Minimum direct gaps of crystals that contain gallium

We calculated the minimum direct gaps of 18 crystals that contain gallium with PBEsol, running the calculations in Quantum ESPRESSO 7.5. The table gathers the results. Unlike the other values, the mean atomic mass is simply worked out from the formula of each crystal.

```
crystal	structure	mean atomic mass (u)	minimum direct gap (eV)
Ga2In3N5	Cm	55.39	0.2
YGa2InN4	P2/m	49.90	0.3
Ga2S3	C2/m	47.13	0.6
Ga4As3P	P3m1	66.83	0.6
Ga5In2N7	I-4m2	48.31	0.7
AlGaIn3P5	R3m	59.60	0.8
AlGaS3	C2/m	38.58	0.8
Y5GaN6	P-6m2	49.86	1.0
GaB2As3	Cmc2_1	52.68	1.2
Ga7AsP6	R3m	53.49	1.3
AlGa4AsP4	R3m	50.47	1.3
GaIn3O6	R32	51.02	1.4
GaAlP2	I-42d	39.66	1.5
Ba2YGaS5	Cmc2_1	65.95	1.6
NaGaSe2	I4/mcm	62.66	1.7
Y3Ga2N5	C2/m	47.62	1.7
GaBiO3	R-3c	65.34	2.5
Ga3PO7	R3m	32.01	3.4
```

For minimum direct gap, the table runs from 0.2 eV for Ga2In3N5 up to 3.4 eV for Ga3PO7. If you look for a link between mean atomic mass and minimum direct gap here, you will not find a clear one. Averaged over the 3 crystals that contain oxygen, the minimum direct gap is 2.4 eV, compared with 1.0 eV for the remaining crystals.